# Calculated mean nearest-neighbour distance, band gap and density of crystals of space group P2_1/m

The table below lists the mean nearest-neighbour distance, band gap and density of 9 crystals of space group P2_1/m, calculated with vdW-DF-cx in SIESTA 5.4.2. The mean atomic mass is determined by the formula of each crystal and is therefore independent of the calculations.

| crystal | mean nearest-neighbour distance (Å) | band gap (eV) | mean atomic mass (u) | density (g/cm³) |
|---|---|---|---|---|
| K2HBrO | 2.053 | 3.83 | 35.02 | 2.553 |
| MoO3 | 1.779 | 1.56 | 35.99 | 4.709 |
| TiS3 | 2.274 | 0.25 | 36.01 | 3.302 |
| TaVO5 | 1.799 | 1.49 | 44.56 | 5.730 |
| ZrHfO4 | 2.073 | 4.12 | 55.62 | 8.296 |
| ZrHfS4 | 2.560 | 0.85 | 66.33 | 5.599 |
| Sn3S2 | 2.725 | 0.00 | 84.05 | 5.282 |
| ZrHfSe4 | 2.698 | 0.56 | 97.60 | 7.074 |
| NiPtGe2 | 2.415 | 0.00 | 99.76 | 10.965 |

- NiPtGe2 shows the highest density in the set, 10.965 g/cm³, while the lowest density, 2.553 g/cm³, is found for K2HBrO.
- The data suggest a general tendency: where the density is higher, the mean atomic mass is usually higher too.
- One departure from the trend concerns TaVO5 and Sn3S2. With 5.730 g/cm³ against 5.282 g/cm³, TaVO5 has the higher density, but its mean atomic mass (44.56 u) is lower than that of Sn3S2 (84.05 u).
- Since the volume per atom of Sn3S2, 26.42 Å³, exceeds that of TaVO5, 12.91 Å³, the density of Sn3S2 is lower despite its heavier atoms.
- Moving down the group for the element that varies gives ZrHfO4 8.296 g/cm³, ZrHfS4 5.599 g/cm³, ZrHfSe4 7.074 g/cm³, a sequence in which the density follows no single direction.